The formation energy and lattice parameter a shown for these 7 crystals of space group I-42d that contain arsenic come from AM05 calculations run in VASP 6.6.1.

| crystal | formation energy (eV/atom) | a (Å) |
|---|---|---|
| CdPbAs2 | 0.0549 | 6.2020 |
| CdSiAs2 | -0.1078 | 5.8915 |
| CdGeAs2 | -0.0670 | 5.9648 |
| CdSnAs2 | -0.1071 | 6.1256 |
| SiPbAs2 | 0.0421 | 6.9587 |
| MgSiAs2 | -0.2792 | 5.9406 |
| SiSnAs2 | 0.0885 | 6.8400 |

As a rule, the formation energy is higher where the lattice parameter a is larger, with some exceptions. Compared with CdGeAs2, CdSnAs2 has the larger lattice parameter a (6.1256 Å against 5.9648 Å) and still the lower formation energy (-0.1071 eV/atom against -0.0670 eV/atom).